**Calculated distance to the site's neighbours and gap between filled and empty levels of tellurium-doped crystals**

We report here the distance to the site's neighbours and gap between filled and empty levels of 15 tellurium-doped crystals, each calculated with GFN1-xTB in tblite.

| crystal | crystal structure | defect | mean distance to neighbours (Å) | gap between filled and empty levels (eV) |
|---|---|---|---|---|
| ZrSeS | Imma | Te-doped, cell of 24 atoms | 2.9122 | 0.249 |
| TiSeS | – | Te-doped, sheet, cell of 36 atoms | 2.7392 | 0.129 |
| WMoSe4 | P-6m2 | Te-doped, cell of 24 atoms | 2.7337 | 0.962 |
| WS2 | – | Te-doped, sheet, cell of 36 atoms | 2.7179 | 2.152 |
| W2SeS3 | P3m1 | Te-doped, cell of 24 atoms | 2.7119 | 1.349 |
| WSe2 | P6_3/mmc | Te-doped, cell of 24 atoms | 2.7110 | 1.096 |
| W2Mo2SeS7 | P3m1 | Te-doped, cell of 48 atoms | 2.7108 | 1.094 |
| Pt3Se4S2 | – | Te-doped, sheet, cell of 27 atoms | 2.6509 | 1.007 |
| PtSe2 | – | Te-doped, sheet, cell of 36 atoms | 2.6406 | 0.995 |
| CuI | zinc blende | Te-doped, cell of 32 atoms | 2.5386 | 0.000 |
| CuCl | zinc blende | Te-doped, cell of 32 atoms | 2.4976 | 0.000 |
| GaB4P5 | Cm | Te-doped, cell of 30 atoms | 2.3042 | 0.000 |
| BP | wurtzite | Te-doped, cell of 36 atoms | 2.2126 | 0.000 |
| B3AsP2 | Imm2 | Te-doped, cell of 30 atoms | 2.2110 | 0.000 |
| B2AsN | P-4m2 | Te-doped, cell of 32 atoms | 2.1714 | 0.000 |

At 2.9122 Å, the distance to the site's neighbours of Te-doped ZrSeS is the largest in the table. That of Te-doped B2AsN, 2.1714 Å, is the smallest. Crystals with a larger distance to the site's neighbours tend to have a larger gap between filled and empty levels as well. One departure from this trend involves Te-doped ZrSeS and Te-doped WSe2: although the distance to the site's neighbours of Te-doped ZrSeS is larger (2.9122 Å versus 2.7110 Å), its gap between filled and empty levels, 0.249 eV, is smaller than that of Te-doped WSe2, 1.096 eV. The distance to the site's neighbours hardly distinguishes Te-doped TiSeS (2.7392 Å) from Te-doped WSe2 (2.7110 Å), but the gap between filled and empty levels does, at 0.129 eV and 1.096 eV.